### Worked example: elastic constant C33 and melting point of crystals of two elements

For this exercise we take 6 crystals of two elements and tabulate their elastic constant C33 and melting point, values that were calculated with r2SCAN using VASP. Melting points come from a machine-learned potential, with a correction to r2SCAN.

```
crystal  structure  C33 (GPa)  melting point (K)
HgS       wurtzite      90.10              801.8
AlNi     CsCl type     363.54             2069.7
ZnO       wurtzite     238.84             2015.2
WSi2        I4/mmm     583.97             2282.2
CdS       wurtzite      92.69             1554.1
MgS       wurtzite      89.37             1807.0
```

Broadly speaking, the crystals with a higher melting point are also those with a higher elastic constant C33, though the link is a tendency rather than a rule. One exception is MgS compared with HgS. Its melting point of 1807.0 K exceeds the 801.8 K of HgS, while its elastic constant C33 of 89.37 GPa is lower than the 90.10 GPa of HgS.

If we split the table, the 3 crystals that contain sulfur come to a mean elastic constant C33 of 90.72 GPa, and the remaining ones to 395.45 GPa. Of all the crystals in the table, WSi2 has the highest elastic constant C33, 583.97 GPa, and MgS the lowest, 89.37 GPa.